# Results for crystals of space group F-43m: volume per atom and maximum zone-centre phonon frequency without LO shift

The table below lists the volume per atom and maximum zone-centre phonon frequency without LO shift of 8 crystals of space group F-43m, calculated with EAM in LAMMPS 22 Jul 2025.

```
crystal   volume per atom (Å³)  max. phonon at Γ, no LO shift (cm⁻¹)
TiAlCuPt                 15.09                                 234.6
TiCu2Au                  15.02                                 231.7
AlCu2Mo                  14.23                                 251.9
TiNiCuW                  14.08                                 278.9
FeCoAgPb                 17.11                                 164.3
AlNiCuPt                 12.68                                 296.9
NiCu2Ag                  13.52                                 213.3
TiPd5                    16.01                                 319.8
```

The volume per atom does not follow the maximum zone-centre phonon frequency without LO shift in any recognisable pattern here. The highest maximum zone-centre phonon frequency without LO shift in the table belongs to TiPd5 (319.8 cm⁻¹), and the lowest to FeCoAgPb (164.3 cm⁻¹).